**Calculated volume per atom, band gap and lattice parameter c for crystals of space group Imm2 that contain nitrogen**

I used CP2K with PBE+D3(BJ) to calculate the volume per atom, band gap and lattice parameter c of the 10 crystals of space group Imm2 that contain nitrogen in this table.

```
crystal    volume per atom (Å³)  band gap (eV)  c (Å)
GaIn2AsN2                17.876            0.0  5.323
AlB3N4                   10.201            2.4  4.696
Al2GaN3                  10.819            3.3  4.420
Ge2N2O                   13.798            2.6  4.828
AlB7N8                    9.474            2.8  4.524
NaNO2                    13.374            2.4  5.538
AgS2N                    17.534            0.0  5.223
Na2LiN3O6                12.464            2.2  5.465
AgSe2N                   19.540            0.0  5.356
Na3PN2O6                 14.249            2.4  5.795
```

As a rule in this table, a larger band gap goes together with a smaller volume per atom. Ge2N2O and AlB3N4 go against this. Ge2N2O has the larger band gap of the two, 2.6 eV compared with 2.4 eV, but its volume per atom, 13.798 Å³, is larger than the 10.201 Å³ of AlB3N4.